**Calculated band gaps for crystals of space group I4/m**

The workflow computed band gaps for 15 crystals of space group I4/m. It used HSE06@PBE as the method and GPAW 26.7.0 as the program. The results are collected in the following table. PBE was used for an earlier relaxation of the crystal structures. Unlike the other values, the mean atomic mass requires no calculation. The formula determines it.

```
crystal     mean atomic mass (u)  band gap (eV)
Li6NCl3                    16.20            3.6
Ca2MgMoO6                  29.64            4.2
Ca4ZnO5                    30.57            4.6
Ca2HfSnO6                  47.34            5.6
Ca2TaSbO6                  47.89            2.8
Sr2HfSnO6                  56.84            5.6
Ba2CaWO6                   59.46            4.6
MgMoPb2O6                  63.06            3.0
Sr2TaBiO6                  66.12            3.9
PbZrO3                     69.28            3.5
HfCd2PbO6                  70.65            2.0
ZrHfPb2O6                  78.01            3.2
Cs2ZnSnBr6                 92.93            1.8
Cs2GePbBr6                102.51            1.9
Tl2Te5                    149.54            0.6
```

The data show an inverse tendency. A higher mean atomic mass generally comes with a smaller band gap. The tendency does not hold for every pair. For Sr2HfSnO6, the mean atomic mass is higher than for Li6NCl3 (56.84 u and 16.20 u), but the band gap is larger (5.6 eV and 3.6 eV).